Calculated distance to the site's neighbours and change in volume per atom of point defects in crystals that contain nickel

This table contains 7 point defects in crystals that contain nickel. Their distance to the site's neighbours and change in volume per atom were computed with PET-OMat-S in UPET.

| crystal | crystal structure | defect | mean distance to neighbours (Å) | change in volume (%) |
|---|---|---|---|---|
| Ni2Ge | P6_3/mmc | 25% Cd | 2.62 | 4.31 |
| Ni2Pt2Si3Ge | P4mm | Co-doped, −2% biaxial strain in the (001) plane, cell of 32 atoms | 2.62 | 0.52 |
| FeNi3 | Cu3Au type | 12.5% Zn | 2.53 | 0.32 |
| Ni | fcc | Fe-doped, cell of 27 atoms | 2.47 | 0.27 |
| Al6CoNi | P-6m2 | 4.17% Zn | 2.45 | -0.28 |
| Zr2CoNiSi4 | Pm | 25% Hf | 3.03 | -0.41 |
| NiRu2 | P-3m1 | 12.5% Co | 2.61 | -2.26 |

No consistent connection is found here between distance to the site's neighbours and change in volume per atom. The largest change in volume per atom in the table is found for Ni2Ge with 25% Cd (4.31 %), the smallest for NiRu2 with 12.5% Co (-2.26 %). Co-doped Ni2Pt2Si3Ge and NiRu2 with 12.5% Co have nearly the same distance to the site's neighbours (2.62 Å and 2.61 Å), but clearly different values of change in volume per atom (0.52 % and -2.26 %).